Calculations with PBE0 in VASP give the minimum direct gaps shown here. The set holds 8 crystals of space group C2/m. The geometry was not relaxed here. That step used PBEsol beforehand. The mean atomic mass is not a calculated result. It follows from the formula.

```
crystal    mean atomic mass (u)  minimum direct gap (eV)
YSc2InN4                     44                      3.0
Sc3BiN4                      50                      2.8
TiSi3O8                      22                      4.4
Na6LiAgS4                    32                      4.4
TiO2                         27                      5.3
ZrSi3O8                      25                      5.7
Cu7AgO4                      51                      2.6
YScAl2N4                     30                      3.6
```

Of all the crystals here, ZrSi3O8 has the largest minimum direct gap. Its value is 5.7 eV. The smallest minimum direct gap is that of Cu7AgO4, 2.6 eV. In most cases, the minimum direct gap is smaller when the mean atomic mass is higher. This is a tendency, not a law. TiO2 goes against this. Its mean atomic mass is higher than that of TiSi3O8, 27 u against 22 u. Yet its minimum direct gap is larger: 5.3 eV against 4.4 eV. The 3 crystals that contain scandium have a mean minimum direct gap of 3.1 eV. The others average 4.5 eV.